Table of formation energy, effective hole mass and volume per atom for crystals that contain sulfur

This table collects the formation energy, effective hole mass and volume per atom of 18 crystals that contain sulfur. The values come from PBE+D3(BJ) calculations carried out in GPAW. The mean atomic mass is not a computed result. It follows from the chemical formula.

| crystal | structure | mean atomic mass (u) | formation energy (eV/atom) | hole mass (mₑ) | volume per atom (Å³) |
|---|---|---|---|---|---|
| W2Se3S | Cm | 106 | -0.6601 | 0.8 | 19.2 |
| WMoSe3S | Cm | 91 | -0.7164 | 0.9 | 19.1 |
| Mo4Te2Se5S | Pm | 89 | -0.6047 | 1.2 | 20.4 |
| Sn3Se5S | Cm | 87 | -0.4004 | 0.6 | 25.0 |
| Hf3SeS5 | P3m1 | 86 | -1.6399 | 0.3 | 22.1 |
| Ga8Te2Se3S3 | P3m1 | 72 | -0.5251 | 0.3 | 24.8 |
| Ga8Se7S | Cm | 71 | -0.5848 | 0.2 | 24.2 |
| Mo2TeS3 | Cm | 69 | -0.8195 | 0.9 | 19.0 |
| MoSeS | C2/m | 69 | -0.8519 | 0.8 | 18.5 |
| WMo2S6 | Cm | 63 | -1.0022 | 0.8 | 17.2 |
| Ga3InSeS3 | P3m1 | 62 | -0.6415 | 0.3 | 23.6 |
| ZrSn3S8 | P2/m | 59 | -0.8037 | 0.5 | 22.4 |
| ZnSnS3 | R-3 | 56 | -0.5926 | 1.0 | 20.9 |
| ZrS2 | P6_3mc | 52 | -1.6844 | 0.7 | 22.0 |
| AlGa2InS4 | P3m1 | 51 | -0.7312 | 0.5 | 22.7 |
| AlPSe2S2 | P-4 | 47 | -0.4956 | 1.0 | 24.8 |
| Al8Se5S3 | Cm | 44 | -0.7482 | 0.5 | 23.5 |
| ZnBeS2 | P3m1 | 35 | -0.9579 | 0.6 | 16.7 |

The volume per atom ranges from 16.7 Å³ for ZnBeS2 to 25.0 Å³ for Sn3Se5S. A larger volume per atom generally goes with a higher formation energy. Compare Hf3SeS5 and WMoSe3S. The volume per atom is larger for Hf3SeS5 (22.1 Å³) than for WMoSe3S (19.1 Å³), while the formation energy is lower for Hf3SeS5 (-1.6399 eV/atom) than for WMoSe3S (-0.7164 eV/atom). ZrS2 and Mo2TeS3 form a further exception. Although ZrS2 has a larger volume per atom (22.0 Å³, compared with 19.0 Å³ for Mo2TeS3), its formation energy is lower: -1.6844 eV/atom, compared with -0.8195 eV/atom. Hf3SeS5 and ZrSn3S8 are close in volume per atom, at 22.1 Å³ and 22.4 Å³, yet well apart in formation energy, at -1.6399 eV/atom and -0.8037 eV/atom. Averaged over the 5 crystals that contain molybdenum, the volume per atom is 18.8 Å³. The remaining crystals average 22.5 Å³.